### Vanadium-doped crystals: maximum atomic spin moment and gap between filled and empty levels

For 8 vanadium-doped crystals, the table gives maximum atomic spin moment and gap between filled and empty levels as calculated with HSE06 in VASP. Before these calculations, all structures had been relaxed with PBEsol.

\begin{tabular}{lrrrr}
\hline
crystal & crystal structure & defect & max. spin moment of an atom (μB) & gap between filled and empty levels (eV) \\
\hline
LaAlO3 & R-3c & V-doped, cell of 40 atoms & 1.88 & 4.2 \\
TlAgGeF6 & F-43m & V-doped, cell of 36 atoms & 0.96 & 3.1 \\
GeSnO4 & Cmmm & V-doped, cell of 24 atoms & 0.99 & 3.1 \\
SiGeO4 & Cmmm & V-doped, cell of 24 atoms & 1.00 & 3.1 \\
BaZrO3 & cubic perovskite & V-doped, cell of 40 atoms & 0.97 & 2.9 \\
NiO & R-3m & V-doped, cell of 52 atoms & 2.58 & 1.3 \\
NaLiCrO4 & Cmcm & V-doped, cell of 28 atoms & 0.29 & 0.7 \\
CdTe & zinc blende & V-doped, cell of 32 atoms & 2.13 & 0.0 \\
\hline
\end{tabular}

The maximum atomic spin moment is largest for V-doped NiO and smallest for V-doped NaLiCrO4, at 2.58 μB and 0.29 μB. Across this table, gap between filled and empty levels and maximum atomic spin moment are not clearly related.